Point defects in crystals that contain silicon compared by distance to the site's neighbours and change in volume per atom

The table below lists the distance to the site's neighbours and change in volume per atom of 12 point defects in crystals that contain silicon, calculated with PET-OMAD-S+D3(BJ) in UPET.

```
crystal,crystal structure,defect,mean distance to neighbours (Å),change in volume (%)
MoSiSn,P3_212,11.1% Al,2.68,-1.43
RuSi,P2_13,12.5% Al,2.66,0.40
PdPtRu2Si4,Pm,12.5% Zn,2.54,0.97
MgSiAs2,I-42d,"P-doped, cell of 32 atoms",2.38,-0.68
Ca3SiO,Imma,12.5% N,2.28,0.60
Bi2SiO5,Cmc2_1,"Se-doped, cell of 32 atoms",2.17,4.94
TiSiC2,P6_3mc,25% Sb,2.09,5.20
SiC,R3m,"Sn-doped, cell of 40 atoms",2.06,2.39
Si5SnC6,R3,"B-doped, cell of 24 atoms",1.99,1.75
Li2SiO3,Cmc2_1,"Zn-doped, cell of 36 atoms",1.98,1.96
SiSnC2,P3m1,12.5% B,1.84,-1.58
GeSiC2,P-6m2,"N-doped, cell of 36 atoms",1.80,-1.69
```

The distance to the site's neighbours is largest for MoSiSn with 11.1% Al, where it reaches 2.68 Å, and smallest for N-doped GeSiC2, where it comes to 1.80 Å. Setting the distance to the site's neighbours beside the change in volume per atom, we see no recognizable trend in the values of this table. With 2.09 Å and 2.06 Å, TiSiC2 with 25% Sb and Sn-doped SiC hardly differ in distance to the site's neighbours, and yet the change in volume per atom of TiSiC2 with 25% Sb, 5.20 %, is clearly distinct from that of Sn-doped SiC, 2.39 %.